### Point defects in crystals that contain germanium and their defect formation energy, outward shift of the neighbours and maximum shift of a host atom

Each row of the table is one of 6 point defects in crystals that contain germanium. The columns give the defect formation energy, outward shift of the neighbours and maximum shift of a host atom. These are results of rVV10 calculations in the unnamed code.

```
crystal        crystal structure                                                      defect  defect formation energy (eV)  mean outward shift of neighbours (Å)  max. shift of a host atom (Å)
Ge3SnSe2S2                    Pm  Ge-on-S antisite (next to 1 Ge and 2 Sn), cell of 32 atoms                          2.74                                   0.1                           0.26
Ge4Se3S                       Pm           Se-on-Ge antisite (site 3 of 4), cell of 32 atoms                          1.69                                   0.3                           0.55
GeSb2Te2Se2                  R3m                  Te vacancy (6-fold site), cell of 27 atoms                          1.53                                  -0.2                           0.51
Ge2SnSb6Te9S3                 Cm           Te-on-Sb antisite (site 2 of 4), cell of 42 atoms                          1.01                                   0.1                           0.26
Ge4Te2SeS                     Pm                         Te-on-Se antisite, cell of 32 atoms                          0.35                                   0.1                           0.17
GeSb4Te7                   P-3m1           Ge-on-Sb antisite (site 1 of 2), cell of 36 atoms                          0.31                                  -0.1                           0.09
```

Crystals with a larger maximum shift of a host atom mostly have a higher defect formation energy as well. Compare the Te vacancy in GeSb2Te2Se2 with the Ge-on-S antisite in Ge3SnSe2S2. The Te vacancy in GeSb2Te2Se2 has a maximum shift of a host atom of 0.51 Å, the Ge-on-S antisite in Ge3SnSe2S2 one of 0.26 Å. Still, the Te vacancy in GeSb2Te2Se2 has a lower defect formation energy, with 1.53 eV against 2.74 eV. The defects are neutral. Their energies are for atoms exchanged with the pure elements.